Crystals that contain zirconium: Fermi velocity and volume per atom

The table lists the Fermi velocity and volume per atom of 8 crystals that contain zirconium, calculated with vdW-DF-cx in SIESTA 5.4.2. The mean atomic mass is not a calculated result but follows from the formula.

| crystal | structure | mean Fermi velocity (×10⁵ m/s) | volume per atom (Å³) | mean atomic mass (u) |
|---|---|---|---|---|
| ZrSi | Cmmm | 4.762 | 17.77 | 59.7 |
| ZrVSi2 | Immm | 4.674 | 15.55 | 49.6 |
| ZrRh | CsCl type | 5.593 | 17.36 | 97.1 |
| ZrSe2 | fluorite | 3.118 | 23.66 | 83.1 |
| ZrN | rock salt | 10.443 | 11.95 | 52.6 |
| ZrS2 | fluorite | 3.263 | 20.08 | 51.8 |
| ZrOs | CsCl type | 9.307 | 17.25 | 140.7 |
| ZrBr | R-3m | 1.885 | 24.32 | 85.6 |

A higher Fermi velocity tends to go with a smaller volume per atom. Compare ZrRh with ZrVSi2: Fermi velocity 5.593 ×10⁵ m/s against 4.674 ×10⁵ m/s, volume per atom 17.36 Å³ against 15.55 Å³. The Fermi velocity of ZrRh is higher, and still its volume per atom is larger. Of all entries, ZrN has the highest Fermi velocity (10.443 ×10⁵ m/s) and ZrBr the lowest (1.885 ×10⁵ m/s).